Crystals of space group P3m1: minimum direct gaps

For a first look at crystals of space group P3m1, the table shows the minimum direct gaps of 14 of them, as calculated with LDA in GPAW. Before these calculations, the crystal structures had been relaxed with a different method, PBE. The mean atomic mass in the table is not a result of the calculations. It follows directly from the chemical formula.

```
crystal     minimum direct gap (eV)  mean atomic mass (u)
Si4GeC5                        3.03                  24.5
Ga5InN6                        0.72                  45.6
LaYO3                          4.31                  55.2
AlGa5P6                        1.25                  46.8
Al3Ga5N8                       2.59                  33.9
GaInP2                         0.34                  61.6
MgCdSeS                        1.12                  61.9
CdGePN                         0.25                  57.5
Si2Ge                          1.02                  42.9
Zn3TeSeS                       0.16                  72.5
AlBPN                          1.31                  20.7
Na3Li3Sb2                      0.81                  41.7
Zn3Cd5SeS7                     0.43                  66.3
Si7SnC8                        2.42                  25.7
```

Crystals with a larger minimum direct gap mostly have a lower mean atomic mass. LaYO3 and AlBPN go against this. With 4.31 eV, LaYO3 has the larger minimum direct gap (for AlBPN it is 1.31 eV), but the mean atomic mass of LaYO3, 55.2 u, is higher than that of AlBPN, 20.7 u. AlGa5P6 and Na3Li3Sb2 are another exception: AlGa5P6 has the larger minimum direct gap (1.25 eV against 0.81 eV), yet its mean atomic mass is higher than that of Na3Li3Sb2 (46.8 u against 41.7 u). Averaged over the 3 crystals that contain selenium, the minimum direct gap is 0.57 eV. Over all the others, it is 1.64 eV.